We calculated the density of states near the Fermi level, defect formation energy, maximum shift of a host atom and outward shift of the neighbours of 13 point defects in crystals that contain titanium with PBEsol in VASP 6.6.1, and the table collects the results.

```
crystal	crystal structure	defect	DOS within 0.4 eV of the Fermi level (states/eV per atom)	defect formation energy (eV)	max. shift of a host atom (Å)	mean outward shift of neighbours (Å)
MgTi4O8	R-3m	O vacancy (3-fold site), cell of 25 atoms	0.460	5.6	0.253	0.1
TiIrSi2	Pmc2_1	Ti vacancy, cell of 31 atoms	0.541	1.4	0.214	-0.1
Ti3AlO6	R3	Ti vacancy (site 1 of 3), cell of 39 atoms	0.500	1.9	0.186	0.1
TiAl3	C2/m	Al vacancy (next to 12 Al), cell of 23 atoms	0.633	0.7	0.137	0.0
ZrHf2TiN4	P2/m	Hf vacancy (site 2 of 2), cell of 31 atoms	0.328	2.6	0.125	0.1
ZrTiN2	R-3m	N vacancy, cell of 27 atoms	0.392	3.1	0.121	0.1
HfTi2Nb2N5	C2/m	N vacancy (next to 2 Hf, 1 Nb and 3 Ti), cell of 29 atoms	0.423	3.0	0.118	0.1
TiTa2NbC4	P2/m	Nb vacancy, cell of 31 atoms	0.274	5.5	0.112	0.0
TiAl6Mo	C2/m	Al vacancy (next to 8 Al, 2 Mo and 2 Ti), cell of 23 atoms	0.407	1.9	0.104	0.0
Ti3CN2	I4/mmm	Ti vacancy (next to 4 C and 2 N), cell of 29 atoms	0.313	6.4	0.089	0.0
TiTaAl6	Cmmm	Al-on-Ti antisite, cell of 32 atoms	0.324	2.6	0.045	0.0
TiNbAl2Ru4	P4/mmm	Ti-on-Al antisite (site 2 of 2), cell of 32 atoms	0.518	-0.1	0.035	0.0
ZrTiInC	P-6m2	In vacancy (next to 6 In and 6 Zr), cell of 31 atoms	0.452	2.6	0.021	0.0
```

Crystals with a higher density of states near the Fermi level mostly have a lower defect formation energy. The tendency does not hold for the O vacancy in MgTi4O8 and the Hf vacancy in ZrHf2TiN4. Although the O vacancy in MgTi4O8 has the higher density of states near the Fermi level, 0.460 states/eV per atom compared with 0.328 states/eV per atom, its defect formation energy of 5.6 eV is higher than the 2.6 eV of the Hf vacancy in ZrHf2TiN4. The O vacancy in MgTi4O8 and the In vacancy in ZrTiInC show that a similar density of states near the Fermi level need not mean a similar defect formation energy. The densities of states near the Fermi level are 0.460 states/eV per atom and 0.452 states/eV per atom, the defect formation energies 5.6 eV and 2.6 eV.

The defects considered are neutral. Atoms removed or added are exchanged with the pure elements.